### Distance to the site's neighbours, maximum gap near the Fermi level and change in volume per atom of gallium-doped crystals

We calculated the distance to the site's neighbours, maximum gap near the Fermi level and change in volume per atom of 13 gallium-doped crystals with PBEsol in VASP. The results are collected in the table below.

| crystal | crystal structure | defect | mean distance to neighbours (Å) | max. gap near the Fermi level (eV) | change in volume (%) |
|---|---|---|---|---|---|
| SiO2 | P3_121 | Ga-doped, cell of 27 atoms | 1.81 | 5.188 | 3.175 |
| HfGeO4 | I4_1/a | Ga-doped, cell of 24 atoms | 1.86 | 4.190 | 0.862 |
| Zr3SiO8 | P-43m | Ga-doped, cell of 48 atoms | 1.86 | 3.990 | 1.042 |
| Mg2Zn3O5 | Imm2 | Ga-doped, cell of 30 atoms | 1.89 | 1.231 | 0.848 |
| MgZnO2 | I2_12_12_1 | Ga-doped, −1% biaxial strain in the (100) plane, cell of 32 atoms | 1.89 | 1.805 | 0.753 |
| AlN | wurtzite | Ga-doped, cell of 36 atoms | 1.94 | 3.956 | 0.488 |
| KLiSnN2 | P-4m2 | Ga-doped, cell of 30 atoms | 2.01 | 0.534 | -1.665 |
| La2Zr2O7 | Fd-3m | Ga-doped, cell of 44 atoms | 2.02 | 3.813 | -1.106 |
| SiGe2Sn3N8 | C2/m | Ga-doped, cell of 28 atoms | 2.06 | 1.234 | -1.937 |
| ScN | P6_3/mmc | Ga-doped, cell of 32 atoms | 2.14 | 0.492 | -0.995 |
| CdS | wurtzite | Ga-doped, cell of 36 atoms | 2.35 | 0.994 | -0.314 |
| MgSiAs2 | I-42d | Ga-doped, cell of 32 atoms | 2.44 | 1.063 | 0.687 |
| CaMgS2 | R-3m | Ga-doped, cell of 28 atoms | 2.66 | 1.458 | 0.524 |

The table shows a tendency for the maximum gap near the Fermi level to decrease as the distance to the site's neighbours increases. Some crystals do not fit this tendency. The tendency does not hold for Ga-doped CaMgS2 and Ga-doped KLiSnN2. For Ga-doped CaMgS2, the distance to the site's neighbours is 2.66 Å and the maximum gap near the Fermi level is 1.458 eV. For Ga-doped KLiSnN2, they are 2.01 Å and 0.534 eV. So Ga-doped CaMgS2 has the larger distance to the site's neighbours but the larger maximum gap near the Fermi level. Of all crystals in the table, Ga-doped CaMgS2 has the largest distance to the site's neighbours and Ga-doped SiO2 the smallest.